### Work function and density of states near the Fermi level in films with (001) faces

Calculations with PW91 in VASP provide the work function and density of states near the Fermi level of the 10 films with (001) faces compiled below. Structural relaxation preceded the calculations and was carried out with PBE.

```
crystal         crystal structure                     film  work function (eV)  DOS within 0.2 eV of the Fermi level (states/eV per atom)
Au(001)                       bcc                    5.0 Å                4.95                                                       0.28
Fe2Co5(001)                     –  12 Å, Fe at the surface                4.72                                                       1.27
Fe2Ni(001)                 I4/mmm                   16.6 Å                4.65                                                       0.91
TiSi2(001)                   Cmcm                   12.5 Å                4.46                                                       0.29
Ni3Sn4(001)                  C2/m                   10.2 Å                4.33                                                       0.62
NiSi(001)                    Pmmn                    9.4 Å                4.19                                                       0.30
TiSe(001)                    Pnma                   15.7 Å                3.98                                                       0.93
Zr2Hf3Ni5(001)                  –  10 Å, Zr at the surface                3.96                                                       0.83
AlNi(001)                    Pmmn                   10.2 Å                3.86                                                       0.58
NbC(001)                rock salt                    9.0 Å                3.62                                                       0.40
```

Fe2Co5(001) has the highest density of states near the Fermi level in the table (1.27 states/eV per atom), and Au(001) the lowest density of states near the Fermi level (0.28 states/eV per atom). No clear relation between density of states near the Fermi level and work function is apparent in this table.